The distance to the site's neighbours, substitution energy and change in volume per atom in this table were calculated for 9 silicon-doped crystals with PET-OMat-S+D3(BJ). The calculations were run in UPET.

```
crystal     crystal structure                      defect  mean distance to neighbours (Å)  substitution energy (eV)  change in volume (%)
AlBP2                    P3m1  Si-doped, cell of 36 atoms                             2.30                      -0.3                 2.434
AlGa2P3                P6_3mc  Si-doped, cell of 36 atoms                             2.38                       2.2                 0.870
GeC7                    P-43m  Si-doped, cell of 64 atoms                             1.76                      -2.2                -0.489
Mg6BiSbAs2               Fmm2  Si-doped, cell of 50 atoms                             2.60                       1.5                -0.509
Al2CdS4                spinel  Si-doped, cell of 28 atoms                             2.37                       2.3                -0.750
HgTe              zinc blende  Si-doped, cell of 54 atoms                             2.47                       1.5                -1.009
As2S3                    C2/m  Si-doped, cell of 30 atoms                             2.33                      -1.0                -1.164
Sb2TeSe2                  R3m  Si-doped, cell of 35 atoms                             2.82                       1.8                -1.447
Al3GaO6                    R3  Si-doped, cell of 40 atoms                             1.85                      -0.5                -2.094
```

As a rule, though with some exceptions, the crystals with the higher substitution energies also have the larger distances to the site's neighbours. Si-doped Al2CdS4 goes against this trend. Its substitution energy is higher than that of Si-doped Mg6BiSbAs2, 2.3 eV against 1.5 eV. Yet its distance to the site's neighbours is smaller, 2.37 Å against 2.60 Å. At 2.3 eV, the substitution energy of Si-doped Al2CdS4 is the highest listed here. The lowest value, -2.2 eV, is that of Si-doped GeC7.

Defect energies are for neutral defects, with atoms exchanged with the pure elements.